# Crystals of space group P4/mmm: volume per atom, formation energy, density of states near the Fermi level and net spin moment per atom

The table lists the volume per atom, formation energy, density of states near the Fermi level and net spin moment per atom of 10 crystals of space group P4/mmm. All values were calculated with PBEsol in VASP.

```json
[
  {"crystal": "La2VAlO6", "volume per atom (Å³)": 11.1, "formation energy (eV/atom)": -3.22, "DOS within 0.2 eV of the Fermi level (states/eV per atom)": 0.2, "net moment per atom (μB)": 0.172},
  {"crystal": "Ca2FeNiO6", "volume per atom (Å³)": 10.2, "formation energy (eV/atom)": -1.86, "DOS within 0.2 eV of the Fermi level (states/eV per atom)": 0.5, "net moment per atom (μB)": 0.362},
  {"crystal": "VPb2BiO6", "volume per atom (Å³)": 14.0, "formation energy (eV/atom)": -1.41, "DOS within 0.2 eV of the Fermi level (states/eV per atom)": 0.2, "net moment per atom (μB)": 0.100},
  {"crystal": "VMn2FeO6", "volume per atom (Å³)": 10.1, "formation energy (eV/atom)": -1.40, "DOS within 0.2 eV of the Fermi level (states/eV per atom)": 0.3, "net moment per atom (μB)": 1.243},
  {"crystal": "FeRuBi2O6", "volume per atom (Å³)": 11.8, "formation energy (eV/atom)": -0.99, "DOS within 0.2 eV of the Fermi level (states/eV per atom)": 0.5, "net moment per atom (μB)": 0.543},
  {"crystal": "Al2Fe6C", "volume per atom (Å³)": 10.8, "formation energy (eV/atom)": -0.22, "DOS within 0.2 eV of the Fermi level (states/eV per atom)": 0.8, "net moment per atom (μB)": 1.091},
  {"crystal": "AlCo2Cu", "volume per atom (Å³)": 11.1, "formation energy (eV/atom)": -0.13, "DOS within 0.2 eV of the Fermi level (states/eV per atom)": 1.2, "net moment per atom (μB)": 0.305},
  {"crystal": "AlFe3Co2", "volume per atom (Å³)": 11.2, "formation energy (eV/atom)": -0.10, "DOS within 0.2 eV of the Fermi level (states/eV per atom)": 0.8, "net moment per atom (μB)": 1.645},
  {"crystal": "Nb2CrFe", "volume per atom (Å³)": 14.0, "formation energy (eV/atom)": -0.05, "DOS within 0.2 eV of the Fermi level (states/eV per atom)": 0.7, "net moment per atom (μB)": 0.067},
  {"crystal": "Fe6NiPt", "volume per atom (Å³)": 11.8, "formation energy (eV/atom)": 0.01, "DOS within 0.2 eV of the Fermi level (states/eV per atom)": 1.0, "net moment per atom (μB)": 2.113}
]
```

In this table, density of states near the Fermi level and formation energy mostly rise together. A few crystals may depart from this. An example against the trend is AlCo2Cu. Its density of states near the Fermi level of 1.2 states/eV per atom exceeds the 0.7 states/eV per atom of Nb2CrFe. Its formation energy of -0.13 eV/atom is nonetheless lower than that of Nb2CrFe, which is -0.05 eV/atom. The formation energy of Fe6NiPt is the highest in this set, at 0.01 eV/atom. At the other end, La2VAlO6 has a formation energy of -3.22 eV/atom.